### Table of films that contain platinum with density of states near the Fermi level and net spin moment per atom

Below are 15 films that contain platinum with their density of states near the Fermi level and net spin moment per atom. All values are calculated: PBE, run in FLEUR MaX-R8.1. I relaxed all crystal structures with PBEsol before these calculations.

| crystal | crystal structure | film | DOS within 0.2 eV of the Fermi level (states/eV per atom) | net moment per atom (μB) |
|---|---|---|---|---|
| Fe3Pt(111) | Cu3Au type | 6.4 Å | 1.3 | 2.211 |
| GdPt3(111) | Cu3Au type | 7.1 Å | 0.9 | 1.777 |
| FePt(110) | P4/mmm | 9.5 Å | 0.9 | 1.679 |
| Co2PdPt(001) | – | 9 Å, Pt at the surface | 1.1 | 1.164 |
| CoPt(110) | P4/mmm | 11.3 Å | 1.3 | 1.144 |
| MnPt3(111) | – | 9 Å, Mn at the surface | 1.0 | 1.084 |
| Fe2Ni3Pt3(111) | – | 8 Å, Pt at the surface | 0.7 | 1.075 |
| CrPtTe2(11-20) | P-3m1 | 8.4 Å | 0.7 | 0.764 |
| Ni3Pt(111) | Cu3Au type | 8.3 Å | 1.6 | 0.639 |
| Ni2Pt(001) | – | 10 Å, Pt at the surface | 1.5 | 0.498 |
| Al3Co5Pt2(110) | – | 10 Å, Pt at the surface | 0.9 | 0.480 |
| Ni4Pd2Pt3(001) | – | 12 Å, Pd at the surface | 1.5 | 0.451 |
| VPt3(100) | I4/mmm | 7.7 Å | 1.1 | 0.190 |
| Pt3Ru2Sn4(111) | – | 11 Å, Ru at the surface | 0.9 | 0.188 |
| V2PtIr(110) | – | 8 Å, Pt at the surface | 1.3 | 0.146 |

The net spin moment per atom ranges from 0.146 μB for V2PtIr(110) to 2.211 μB for Fe3Pt(111). In this table the net spin moment per atom does not follow the density of states near the Fermi level in any clear way. Mean net spin moment per atom: 1.655 μB for the 3 crystals that contain iron, 0.710 μB for the rest.